## The Fermi velocity, density of states near the Fermi level, volume per atom and density of crystals of two elements

The 17 crystals of two elements in the table below were calculated with PBE in GPAW 26.7.0, and for each we give the Fermi velocity, density of states near the Fermi level, volume per atom and density.

```
crystal   structure  mean Fermi velocity (×10⁵ m/s)  DOS within 0.2 eV of the Fermi level (states/eV per atom)  volume per atom (Å³)  density (g/cm³)
GaIn           C2/m                          13.528                                                       0.42                23.586              6.5
InSi          I-4m2                          10.117                                                       0.49                21.487              5.5
AgAs2        I4/mmm                          10.057                                                       0.33                21.375              6.7
In3Au        P4/mmm                           9.716                                                       0.42                24.530              9.2
LuAu      CsCl type                           7.238                                                       0.49                22.112             14.0
HfB       rock salt                           6.739                                                       0.56                14.202             11.1
NbW            R-3m                           4.790                                                       1.18                17.462             13.2
TaNb           R-3m                           4.651                                                       1.37                18.734             12.1
Nb3Ag          Cmmm                           4.336                                                       0.76                17.891              9.0
ZrNi      CsCl type                           4.267                                                       1.16                16.485              7.6
HfGa        WC type                           3.926                                                       1.06                19.699             10.5
ZrCd3    Cu3Au type                           3.908                                                       0.82                21.428              8.3
RhGe      CsCl type                           3.351                                                       1.19                14.649              9.9
CrN         WC type                           3.287                                                       0.71                 8.078              6.8
Fe3Pd    Cu3Au type                           3.028                                                       1.14                13.063              8.7
TiW            Cmme                           2.883                                                       1.38                16.531             11.6
Ti3Mn          Cmmm                           2.243                                                       1.49                15.354              5.4
```

Of all the entries, Ti3Mn reaches the highest density of states near the Fermi level (1.49 states/eV per atom), while AgAs2 has the lowest density of states near the Fermi level (0.33 states/eV per atom). The Fermi velocity and the density of states near the Fermi level largely run against each other here: a higher Fermi velocity usually comes with a lower density of states near the Fermi level. One exception is given by NbW and CrN: the Fermi velocity is higher for NbW (4.790 ×10⁵ m/s) than for CrN (3.287 ×10⁵ m/s), while the density of states near the Fermi level is higher for NbW (1.18 states/eV per atom) than for CrN (0.71 states/eV per atom). A second exception is TaNb, which has a higher Fermi velocity than ZrCd3 (4.651 ×10⁵ m/s against 3.908 ×10⁵ m/s), yet its density of states near the Fermi level is higher than that of ZrCd3 (1.37 states/eV per atom against 0.82 states/eV per atom). For RhGe and CrN the Fermi velocity is nearly the same, 3.351 ×10⁵ m/s and 3.287 ×10⁵ m/s, whereas the density of states near the Fermi level differs clearly: 1.19 states/eV per atom for RhGe and 0.71 states/eV per atom for CrN.